# Calculated density, volume per atom and minimum optical phonon frequency of crystals that contain tin

For 16 crystals that contain tin we compute the density, volume per atom and minimum optical phonon frequency with AM05, using SIESTA, and collect the results in the table below. The calculations do not produce the mean atomic mass. We obtain it from the formula.

| crystal | structure | density (g/cm³) | volume per atom (Å³) | min. optical phonon at Γ (cm⁻¹) | mean atomic mass (u) |
|---|---|---|---|---|---|
| MgSnN2 | R3m | 4.91 | 14.471 | 118 | 42.76 |
| BaSnO3 | cubic perovskite | 7.02 | 14.375 | 115 | 60.81 |
| TiSnO3 | P4mm | 5.42 | 13.149 | 86 | 42.91 |
| ZnSnN2 | R3m | 6.40 | 13.762 | 85 | 53.03 |
| Si3Sn | R3m | 3.56 | 23.682 | 75 | 50.74 |
| Ag5Sn | R32 | 10.35 | 17.595 | 72 | 109.68 |
| Mg2SiSnO6 | Cm | 4.06 | 11.923 | 66 | 29.14 |
| MgSn2Bi2 | R-3m | 7.56 | 29.854 | 52 | 135.94 |
| SiSn | Fmmm | 4.24 | 28.774 | 45 | 73.40 |
| SiSn | P-3m1 | 4.47 | 27.283 | 43 | 73.40 |
| SnClF | P4/nmm | 4.92 | 19.463 | 34 | 57.72 |
| GeSn2S3 | P-3m1 | 4.97 | 22.603 | 23 | 67.70 |
| TiSnO4 | Cmmm | 5.56 | 11.481 | −130 | 38.43 |
| CaSn2PbO6 | P4/mmm | 7.10 | 13.585 | −213 | 58.07 |
| SrCaSn2O6 | P4/mmm | 5.67 | 13.515 | −213 | 46.11 |
| ZnSnO3 | I4/mcm | 6.45 | 11.948 | −315 | 46.42 |

The volume per atom does not follow the minimum optical phonon frequency in any evident way here. MgSnN2 shows the highest minimum optical phonon frequency in the table (118 cm⁻¹), while ZnSnO3 shows the lowest (−315 cm⁻¹).

We follow the usual convention and print imaginary phonon frequencies as negative values. Any such value tells us that the structure is unstable as it stands.